## Films with (110) faces that contain cobalt, calculated net spin moment per atom and work function

The table lists the net spin moment per atom and work function of 20 films with (110) faces that contain cobalt, calculated with PBE in GPAW 26.7.0. Geometries come from a prior relaxation with PBEsol.

```
crystal         crystal structure                     film  net moment per atom (μB)  work function (eV)
Al2CoCu(110)               P4/mmm                    4.0 Å                     0.157               4.515
AlFeCo2(110)              Heusler                    4.0 Å                     1.195               4.270
FeCo(110)               CsCl type                    9.9 Å                     2.208               4.112
CoSi(110)               CsCl type                   11.7 Å                     0.226               4.835
FeCo2Ge(110)              Heusler                    8.0 Å                     1.295               4.742
MnFe2Co(110)               P4/mmm                    5.9 Å                     2.196               4.611
CoPt(110)                  P4/mmm                    5.6 Å                     1.221               5.125
Al2Fe3Co5(110)                  –  10 Å, Al at the surface                     1.408               4.595
InFeCo2(110)              Heusler                    4.2 Å                     1.359               4.253
Al2CoAg(110)               P4/mmm                    8.1 Å                     0.000               4.696
Co(110)                       fcc                    4.9 Å                     1.745               3.398
FeCoB(110)                   Fmmm                    3.6 Å                     1.086               4.043
CoCuAg2(110)                 P4mm                    5.8 Å                     0.431               4.328
MnCo(110)               CsCl type                    9.9 Å                     1.958               4.738
MnAlGaCo(110)                   –   8 Å, Ga at the surface                     0.761               4.722
Fe3Co5Mo2(110)                  –  10 Å, Mo at the surface                     1.475               4.538
MnCo2Ge(110)              Heusler                    6.0 Å                     1.068               4.632
MnBe2Co(110)              Heusler                    3.7 Å                     1.019               4.500
FeCo3(110)                   Pmmm                    8.0 Å                     1.858               3.949
Fe3Co(110)                 P4/mmm                    7.9 Å                     2.360               4.846
```

Knowing the work function says little here about the net spin moment per atom. For FeCo2Ge(110) the work function is 4.742 eV and the net spin moment per atom is 1.295 μB. For Al2CoAg(110) they are 4.696 eV and 0.000 μB, so only the net spin moment per atom differs clearly.